For 6 crystals that contain iron, the mean nearest-neighbour distance and c-axis product of resistivity and mean free path were computed with PBEsol. The program used was VASP 6.6.1. The table summarises the results.

| crystal | structure | mean nearest-neighbour distance (Å) | c-axis product of resistivity and mean free path (×10⁻¹⁶ Ω m²) |
|---|---|---|---|
| BaFe2P2 | I4/mmm | 2.41 | 27.4 |
| FeCo3 | P4/mmm | 2.44 | 6.9 |
| FeCo2Ni | P4/mmm | 2.44 | 6.3 |
| FeCoNi2 | I-4m2 | 2.45 | 6.5 |
| FeCoNi | P3m1 | 2.46 | 8.8 |
| MnFeCoPd | P4mm | 2.48 | 10.3 |

In this table, mean nearest-neighbour distance and c-axis product of resistivity and mean free path show no clear relation to each other. The mean nearest-neighbour distance ranges from 2.41 Å for BaFe2P2 to 2.48 Å for MnFeCoPd.